# Calculated distance to the site's neighbours, maximum gap near the Fermi level and change in volume per atom of point defects in crystals that contain gallium

Calculations with PBEsol in VASP 6.6.1 gave the distance to the site's neighbours, maximum gap near the Fermi level and change in volume per atom of the 14 point defects in crystals that contain gallium in this table.

```
crystal,crystal structure,defect,mean distance to neighbours (Å),max. gap near the Fermi level (eV),change in volume (%)
Ga3InAs3P,Pm,"S-doped, cell of 32 atoms",2.54,0.3,0.3
Al3Ga2InN6,P3m1,"S-doped, cell of 36 atoms",2.29,0.7,4.4
Ga2CdGeN4,I-4,"In-doped, +1.5% biaxial strain in the (001) plane, cell of 32 atoms",2.16,0.7,0.7
Al4Ga2As5P,Cm,"Si-doped, cell of 36 atoms",2.40,0.8,0.0
GaP,wurtzite,25% Zn,2.35,0.8,-1.1
AlGa5P6,Cm,20% Si,2.28,1.3,-1.6
GaIn3O6,R3,"Zn-doped, cell of 40 atoms",2.14,1.3,-0.9
AlGa5PN5,R3,"Si-doped, cell of 24 atoms",1.88,1.4,-0.1
AlGa2P3,Imm2,16.7% S,2.43,1.4,0.3
ScGaBi2O6,R3,"Ge-doped, cell of 40 atoms",2.25,1.9,-0.3
AlGa2N3,P3m1,"O-doped, cell of 48 atoms",1.99,2.0,0.8
Ga2O3,R-3c,"Sn-doped, cell of 40 atoms",2.10,2.2,3.2
GaAl3N4,Pm-3m,"Ti-doped, cell of 32 atoms",2.07,2.6,0.6
AlGaO3,R32,"N-doped, cell of 40 atoms",1.98,2.8,0.5
```

Of these, S-doped Ga3InAs3P has the largest distance to the site's neighbours (2.54 Å) and Si-doped AlGa5PN5 the smallest distance to the site's neighbours (1.88 Å). Where the distance to the site's neighbours is larger, the maximum gap near the Fermi level tends to be smaller. An exception: AlGa2P3 with 16.7% S has a larger distance to the site's neighbours than In-doped Ga2CdGeN4 (2.43 Å against 2.16 Å), and still its maximum gap near the Fermi level of 1.4 eV is larger than that of In-doped Ga2CdGeN4, 0.7 eV.